Maximum gap near the Fermi level and change in volume per atom of point defects in crystals that contain tantalum

This table lists 9 point defects in crystals that contain tantalum with their maximum gap near the Fermi level and change in volume per atom. All values were calculated with HSE06 in the unnamed plane-wave code.

| crystal | crystal structure | defect | max. gap near the Fermi level (eV) | change in volume (%) |
|---|---|---|---|---|
| ScTaO4 | P2/c | 12.5% Hf | 4.878 | 0.874 |
| YTaO4 | C2/c | 12.5% Mo | 2.340 | -0.090 |
| TaNO | P2_1/c | 4.17% P | 2.291 | 1.763 |
| TaGaO4 | P2/c | 6.25% S | 3.522 | 4.723 |
| Sr2TaAlO6 | Fm-3m | 8.33% S | 4.103 | 9.298 |
| LiTaO3 | R3c | Ge-doped, cell of 40 atoms | 3.127 | 4.805 |
| TaBiO4 | P-1 | Se-doped, cell of 24 atoms | 3.124 | 5.881 |
| Li7TaO6 | R3 | Se-doped, cell of 56 atoms | 4.732 | 4.368 |
| Ta2O5 | Pmmn | 6.25% Sb | 3.869 | -0.244 |

The largest change in volume per atom in the table belongs to Sr2TaAlO6 with 8.33% S, at 9.298 %, and the smallest to Ta2O5 with 6.25% Sb, at -0.244 %. As far as this table goes, change in volume per atom does not follow maximum gap near the Fermi level in any clear way.